Crystals that contain tantalum and their calculated Debye temperature, Poisson's ratio and shear modulus

These 8 crystals that contain tantalum are listed with their Debye temperature, Poisson's ratio and shear modulus, which we calculated with LDA in SIESTA. Unlike the other columns, the mean atomic mass is fixed by the formula rather than calculated.

| crystal | structure | elastic Debye temperature (K) | Poisson's ratio | mean atomic mass (u) | shear modulus (GPa) |
|---|---|---|---|---|---|
| TaNbTe8 | P422 | 177.7 | 0.308 | 129 | 20 |
| HfTaSi2 | P4/mmm | 324.5 | 0.321 | 104 | 63 |
| TaC | rock salt | 605.9 | 0.226 | 96 | 245 |
| TaFe3 | Cu3Au type | 427.3 | 0.335 | 87 | 105 |
| TaVN2 | P-3m1 | 701.5 | 0.239 | 65 | 231 |
| Ba2ZrTaO6 | Fm-3m | 503.8 | 0.272 | 64 | 103 |
| CsRb2TaO8 | I-42m | 230.2 | 0.341 | 51 | 16 |
| NaTaO3 | cubic perovskite | 608.6 | 0.266 | 50 | 124 |

Looking at shear modulus, the range runs from 16 GPa for CsRb2TaO8 up to 245 GPa for TaC. Sort by Debye temperature and the shear modulus mostly climbs along, though a few crystals step out of line. TaVN2 breaks this: its Debye temperature is higher than that of TaC, 701.5 K against 605.9 K, yet its shear modulus is lower, 231 GPa against 245 GPa. The Debye temperature barely separates TaC (605.9 K) from NaTaO3 (608.6 K). The shear modulus does: 245 GPa against 124 GPa.